Films with (10-10) faces: surface energy and mean nearest-neighbour distance

For 18 films with (10-10) faces, the surface energy and mean nearest-neighbour distance were calculated with MACE-MPA-0 in MACE 0.3.16, and the results are collected in the table.

| crystal | crystal structure | film | surface energy (J/m²) | mean nearest-neighbour distance (Å) |
|---|---|---|---|---|
| ScTe(10-10) | NiAs type | 7.0 Å | 0.552 | 2.898 |
| GdMgGa(10-10) | P-62m | 6.3 Å | 1.187 | 2.863 |
| HfAl2(10-10) | P6_3/mmc | 13.6 Å | 1.667 | 2.734 |
| HfCr2(10-10) | P6_3/mmc | 13.0 Å | 2.227 | 2.568 |
| Mn3Ir(10-10) | P6_3/mmc | 4.5 Å | 2.384 | 2.524 |
| CoRh(10-10) | NiAs type | 4.5 Å | 1.955 | 2.483 |
| NiPd(10-10) | R-3m | 4.6 Å | 1.608 | 2.465 |
| VPtSi(10-10) | P6_3/mmc | 14.6 Å | 1.613 | 2.431 |
| Co2Cu(10-10) | P-3m1 | 6.4 Å | 2.204 | 2.399 |
| VP(10-10) | NiAs type | 5.3 Å | 1.570 | 2.372 |
| HfNb2CN2(10-10) | P-3m1 | 8.2 Å | 2.167 | 2.112 |
| CrBe2(10-10) | P6_3/mmc | 3.6 Å | 2.940 | 2.084 |
| TiWC2(10-10) | R-3m | 4.4 Å | 3.349 | 2.022 |
| VN(10-10) | NiAs type | 7.1 Å | 1.206 | 1.997 |
| MgO(10-10) | wurtzite | 8.6 Å | 1.301 | 1.937 |
| ZrSiC2(10-10) | P6_3mc | 5.7 Å | 0.878 | 1.907 |
| K2Si2Pb2O7(10-10) | P-3 | 5.0 Å | 0.425 | 1.884 |
| LiC6(10-10) | P6/mmm | 14.9 Å | 3.647 | 1.523 |

The highest surface energy in the table belongs to LiC6(10-10) (3.647 J/m²), the lowest to K2Si2Pb2O7(10-10) (0.425 J/m²). There is no obvious connection here between the surface energy and the mean nearest-neighbour distance.